### Computed lattice parameter a, formation energy and lattice parameter b of selected crystals of space group Pm that contain carbon

We calculated the lattice parameter a, formation energy and lattice parameter b of 9 crystals of space group Pm that contain carbon with PBE, using the unnamed plane-wave code. The results are collected in the table.

<table>
<tr><th>crystal</th><th>a (Å)</th><th>formation energy (eV/atom)</th><th>b (Å)</th></tr>
<tr><td>Si3SnPbC3</td><td>5.29</td><td>0.29</td><td>3.2434</td></tr>
<tr><td>Si6GeSn2PbC6</td><td>5.36</td><td>0.29</td><td>3.2402</td></tr>
<tr><td>TaSi3Ge2C2</td><td>5.13</td><td>0.10</td><td>2.9942</td></tr>
<tr><td>Si5SnC6</td><td>5.51</td><td>−0.02</td><td>3.1759</td></tr>
<tr><td>Ta2WCN2</td><td>5.18</td><td>−0.64</td><td>2.8980</td></tr>
<tr><td>TiTa2CN2</td><td>5.10</td><td>−0.89</td><td>2.9148</td></tr>
<tr><td>ZrTa2CN2</td><td>5.26</td><td>−0.91</td><td>2.9935</td></tr>
<tr><td>ZrHfCN</td><td>5.66</td><td>−1.38</td><td>3.2756</td></tr>
<tr><td>ZrHf6TiC2N6</td><td>5.59</td><td>−1.52</td><td>3.2221</td></tr>
</table>

Crystals with a larger lattice parameter a mostly have a larger lattice parameter b as well. One exception is Si5SnC6. Its lattice parameter a is larger than that of Si3SnPbC3 (5.51 Å against 5.29 Å), and still its lattice parameter b, at 3.1759 Å, is smaller than that of Si3SnPbC3, at 3.2434 Å.

If we separate the 4 crystals that contain tantalum from the rest, their mean lattice parameter a is 5.17 Å, against 5.48 Å for the rest. No crystal in the table exceeds the lattice parameter a of ZrHfCN, which is 5.66 Å, and none falls below that of TiTa2CN2, which is 5.10 Å.